Change in volume per atom, distance to the site's neighbours and maximum atomic spin moment across copper-doped crystals

We calculated the change in volume per atom, distance to the site's neighbours and maximum atomic spin moment of 10 copper-doped crystals. The method was PBEsol, and the runs were done in Quantum ESPRESSO 7.5.

```
crystal  crystal structure                      defect  change in volume (%)  mean distance to neighbours (Å)  max. spin moment of an atom (μB)
Al7Co                P-6m2  Cu-doped, cell of 32 atoms                  0.46                            2.479                             0.001
Al2CoPt             P4/mmm  Cu-doped, cell of 32 atoms                  0.58                            2.514                             0.773
NiPtF4                Cmmm  Cu-doped, cell of 24 atoms                  0.24                            2.062                             1.407
NiCO3                 R-3c  Cu-doped, cell of 40 atoms                  0.48                            2.095                             1.518
ZrFe2          cubic Laves  Cu-doped, cell of 24 atoms                 -0.20                            2.487                             1.775
Cr2HgS4             spinel  Cu-doped, cell of 28 atoms                 -3.45                            2.293                             2.596
Fe3Pt           Cu3Au type  Cu-doped, cell of 32 atoms                 -1.04                            2.547                             2.651
FeCo             CsCl type  Cu-doped, cell of 32 atoms                  0.29                            2.445                             2.754
MnPd             CsCl type  Cu-doped, cell of 32 atoms                 -0.50                            2.594                             3.746
MnS                   R-3m  Cu-doped, cell of 28 atoms                 -1.38                            2.469                             3.927
```

Put the maximum atomic spin moment next to the change in volume per atom. Where the maximum atomic spin moment is larger, the change in volume per atom is mostly smaller. Compare Cu-doped MnPd with Cu-doped Cr2HgS4. The maximum atomic spin moment is 3.746 μB for Cu-doped MnPd and 2.596 μB for Cu-doped Cr2HgS4. The change in volume per atom is -0.50 % for Cu-doped MnPd and -3.45 % for Cu-doped Cr2HgS4. So here the trend breaks, since the change in volume per atom of Cu-doped MnPd is larger. Likewise for Cu-doped FeCo compared with Cu-doped ZrFe2. The larger maximum atomic spin moment belongs to Cu-doped FeCo, with 2.754 μB against 1.775 μB. Its change in volume per atom should then follow the tendency. Instead it is larger, with 0.29 % against -0.20 % for Cu-doped ZrFe2.